### Crystals that contain lead: minimum direct gaps

We calculated the minimum direct gaps of 13 crystals that contain lead. The method was PBE0, and the program was VASP. Structural relaxation was done separately, using PBEsol. The mean atomic mass is derived from the formula of each crystal. It is not an output of the calculations.

```
crystal            structure  mean atomic mass (u)  minimum direct gap (eV)
PbTe               rock salt                167.40                    1.594
PbTe                P6_3/mmc                167.40                    2.201
HgPbSe2                 P3m1                141.43                    2.010
ZnPbSeS                  R3m                 95.90                    1.828
MgPbSeS                  R3m                 85.63                    2.362
HfSnPb2O6                R3m                 80.76                    5.148
SnPbO3      cubic perovskite                 74.78                    4.855
ScTaPb2O6              Fm-3m                 73.63                    4.848
Nb2SnPb3O9             P-3m1                 71.34                    3.059
BaZrHfPbO6              Pmmm                 71.02                    5.553
ZrTiPb2O6                R3m                 64.95                    5.003
ZrTi2Pb3O9            P4/mmm                 63.50                    3.756
Ba2TiPbO6              Fm-3m                 62.57                    3.720
```

Of all crystals listed, BaZrHfPbO6 has the largest minimum direct gap (5.553 eV). PbTe (rock salt) has the smallest minimum direct gap (1.594 eV). The minimum direct gap generally decreases with increasing mean atomic mass. This holds for most, though not necessarily all, of the crystals. The trend does not hold for HfSnPb2O6 and Ba2TiPbO6. HfSnPb2O6 has a higher mean atomic mass than Ba2TiPbO6 (80.76 u and 62.57 u). Its minimum direct gap of 5.148 eV is still larger than the 3.720 eV of Ba2TiPbO6. Averaged over the 8 crystals that contain oxygen, the minimum direct gap is 4.493 eV. Averaged over the rest, it is 1.999 eV. Nb2SnPb3O9 and BaZrHfPbO6 have nearly the same mean atomic mass, at 71.34 u and 71.02 u. Their minimum direct gaps differ clearly, at 3.059 eV and 5.553 eV.